### Table of density and volume per atom for crystals of space group C222 that contain antimony

The following density and volume per atom of 8 crystals of space group C222 that contain antimony were calculated with MACE 0.3.16 at the MACE-MPA-0 level. Values of mean atomic mass come from the chemical formula rather than from the calculations.

```
crystal       mean atomic mass (u)  density (g/cm³)  volume per atom (Å³)
Ga3Sb2P                      80.61            5.062                  26.4
GaIn2Sb3                    110.77            5.429                  33.9
Sc2NbVAl4Sb4                 69.06            5.820                  19.7
Ge2BiSb3Se8                  96.52            5.924                  27.1
AlGaInSb2As                  88.33            6.134                  23.9
CuSn8Sb                     113.50            6.976                  27.0
AgSn8Sb                     117.93            7.003                  28.0
AuSn8Sb                     126.84            7.560                  27.9
```

A higher density generally goes with a higher mean atomic mass across these crystals. Compare AlGaInSb2As with GaIn2Sb3: the density is 6.134 g/cm³ against 5.429 g/cm³, while the mean atomic mass is 88.33 u against 110.77 u, so the mean atomic mass of AlGaInSb2As is lower despite its higher density. The lower density of GaIn2Sb3 compared with AlGaInSb2As comes from looser packing, not from lighter atoms. The volume per atom is 33.9 Å³ against 23.9 Å³, which outweighs the heavier atoms of GaIn2Sb3. For the 3 crystals that contain tin, the mean density comes to 7.180 g/cm³, while the other crystals give 5.674 g/cm³. Going down the group in CuSn8Sb 6.976 g/cm³, AgSn8Sb 7.003 g/cm³, AuSn8Sb 7.560 g/cm³, the density grows at every step.